# Point defects in crystals that contain copper compared by density of states near the Fermi level and maximum atomic spin moment

The following table gives calculated density of states near the Fermi level and maximum atomic spin moment for 6 point defects in crystals that contain copper. The calculations used PBE and were carried out in GPAW 26.7.0.

| crystal | crystal structure | defect | DOS within 0.4 eV of the Fermi level (states/eV per atom) | max. spin moment of an atom (μB) |
|---|---|---|---|---|
| CuAu7 | Fm-3m | Mn-doped, cell of 32 atoms | 0.3 | 4.099 |
| Cu2Pt | P-3m1 | Fe-doped, cell of 27 atoms | 0.4 | 2.808 |
| Al4CuPt | Cmme | Fe-doped, cell of 36 atoms | 0.4 | 2.723 |
| AlCu | R-3m | Fe-doped, cell of 32 atoms | 0.4 | 1.959 |
| CoNiCu4 | R-3m | Ni-on-Co antisite, cell of 24 atoms | 1.0 | 1.620 |
| Cu4O3 | I4_1/amd | O interstitial, cell of 29 atoms | 0.5 | 0.334 |

The density of states near the Fermi level spans a range from 0.3 states/eV per atom for Mn-doped CuAu7 up to 1.0 states/eV per atom for the Ni-on-Co antisite in CoNiCu4. Sorting by density of states near the Fermi level and by maximum atomic spin moment gives broadly opposite orders, since crystals with a higher density of states near the Fermi level tend to have a smaller maximum atomic spin moment. When the Ni-on-Co antisite in CoNiCu4 and the O interstitial in Cu4O3 are compared, the tendency is reversed: the Ni-on-Co antisite in CoNiCu4 has the higher density of states near the Fermi level, 1.0 states/eV per atom against 0.5 states/eV per atom, yet its maximum atomic spin moment is larger, 1.620 μB against 0.334 μB.